## Calculated band gaps of crystals of space group P3m1 that contain phosphorus

We calculated the band gaps of 8 crystals of space group P3m1 that contain phosphorus with optB88-vdW, using VASP, and collected the results in the table. The crystal structures were relaxed beforehand with another method, PBEsol. Mean atomic masses were taken from the formulas, not from the calculations.

| crystal | band gap (eV) | mean atomic mass (u) |
|---|---|---|
| MgGePN | 1.374 | 35.5 |
| Al2AsP | 1.410 | 40.0 |
| AlGa3P2N2 | 0.000 | 40.8 |
| Al2SbP | 0.494 | 51.7 |
| AlGa3As2P2 | 0.837 | 56.0 |
| AlGa3Sb2P2 | 0.000 | 67.7 |
| Al2BiP | 0.000 | 73.5 |
| In3As2P | 0.000 | 87.5 |

Where the mean atomic mass is higher, the band gap is usually smaller. Not every pair follows this. For AlGa3As2P2 and AlGa3P2N2 the mean atomic mass is 56.0 u and 40.8 u, and the band gap is 0.837 eV and 0.000 eV, so AlGa3As2P2 has the higher mean atomic mass but the larger band gap. A series in which one element moves down its group shows the band gap decreasing at every step: Al2AsP 1.410 eV, Al2SbP 0.494 eV, Al2BiP 0.000 eV. Not all of these crystals may be possible to make, and calculations of this kind cannot decide that. Some exist only on paper.